### Shear modulus, density and elastic constant C33 of crystals of space group R-3m

We ran EAM calculations in LAMMPS on 7 crystals of space group R-3m, and what you see in the table are the resulting shear modulus, density and elastic constant C33.

```json
[
  {"crystal": "TiW4", "shear modulus (GPa)": 126.61, "density (g/cm³)": 16.01, "C33 (GPa)": 417.19},
  {"crystal": "FeCo2Ni4", "shear modulus (GPa)": 68.29, "density (g/cm³)": 8.76, "C33 (GPa)": 315.09},
  {"crystal": "FeCo2Pt4", "shear modulus (GPa)": 65.43, "density (g/cm³)": 17.17, "C33 (GPa)": 336.83},
  {"crystal": "FeCo2Pd4", "shear modulus (GPa)": 59.75, "density (g/cm³)": 10.56, "C33 (GPa)": 303.43},
  {"crystal": "FeNi4Au2", "shear modulus (GPa)": 40.57, "density (g/cm³)": 12.52, "C33 (GPa)": 228.79},
  {"crystal": "Cu3Pd2", "shear modulus (GPa)": 37.36, "density (g/cm³)": 10.08, "C33 (GPa)": 252.28},
  {"crystal": "Mg2Cu3Au", "shear modulus (GPa)": 32.53, "density (g/cm³)": 7.49, "C33 (GPa)": 172.44}
]
```

If you sort by elastic constant C33, you'll see that the shear modulus mostly goes up along with it, so a higher elastic constant C33 tends to come with a higher shear modulus. Against the trend, FeCo2Pt4 has a higher elastic constant C33 than FeCo2Ni4, 336.83 GPa against 315.09 GPa, and a shear modulus that is lower, 65.43 GPa against 68.29 GPa. Take FeCo2Ni4 315.09 GPa, FeCo2Pd4 303.43 GPa, FeCo2Pt4 336.83 GPa. Only one element changes, down the group, and the elastic constant C33 shows no steady rise or fall.